Calculations with PBEsol in FLEUR MaX-R8.1 supply the density of states near the Fermi level and Fermi velocity of the 8 crystals of space group P4/mmm gathered in the following table. The mean atomic mass is given by the chemical formula alone and was not calculated.

| crystal | DOS within 0.2 eV of the Fermi level (states/eV per atom) | mean Fermi velocity (×10⁵ m/s) | mean atomic mass (u) |
|---|---|---|---|
| NbMo3 | 0.50 | 7.295 | 95.2 |
| SrMg2Pb | 0.51 | 6.425 | 85.9 |
| ZrHfB2 | 0.56 | 6.577 | 72.8 |
| In2SbP | 0.57 | 7.519 | 95.6 |
| FePt | 0.64 | 5.189 | 125.5 |
| CoCuW2 | 0.95 | 3.849 | 122.5 |
| Ti2ZnPt | 0.98 | 2.945 | 89.0 |
| Sc2PBr | 1.17 | 2.728 | 50.2 |

Broadly, the density of states near the Fermi level and the Fermi velocity move in opposite directions, with some exceptions. An exception appears with In2SbP and SrMg2Pb. Although In2SbP has the higher density of states near the Fermi level (0.57 states/eV per atom against 0.51 states/eV per atom), its Fermi velocity of 7.519 ×10⁵ m/s is higher than the 6.425 ×10⁵ m/s of SrMg2Pb. At the top of the range in Fermi velocity stands In2SbP with 7.519 ×10⁵ m/s, while Sc2PBr, with 2.728 ×10⁵ m/s, sits at the bottom.